This table holds calculated band gaps for 10 crystals of space group Imm2 that contain phosphorus. The method was PBE0@PBE, and the program GPAW. Before these calculations, the structures were relaxed with PBE, which is not the method used here. Mean atomic masses follow from the formulas alone and are not part of the computed results.

| crystal | mean atomic mass (u) | band gap (eV) |
|---|---|---|
| Ga5SbP4 | 59.4 | 1.932 |
| Ga4InP5 | 54.9 | 2.639 |
| Al2GaAs2P | 50.8 | 2.789 |
| Al3Ga2As2P3 | 46.3 | 2.804 |
| AlGa4P5 | 46.1 | 2.923 |
| Al2GaAsP2 | 43.4 | 2.784 |
| AlGa2P3 | 43.2 | 3.032 |
| AlGa2P2N | 40.4 | 1.716 |
| Al5SbP4 | 38.1 | 1.907 |
| Al2GaP3 | 36.1 | 2.943 |

The band gap ranges from 1.716 eV for AlGa2P2N to 3.032 eV for AlGa2P3. The mean atomic mass does not follow the band gap in any evident way here. Ga5SbP4 and Al5SbP4 have nearly the same band gap (1.932 eV and 1.907 eV) but clearly different values of mean atomic mass (59.4 u and 38.1 u).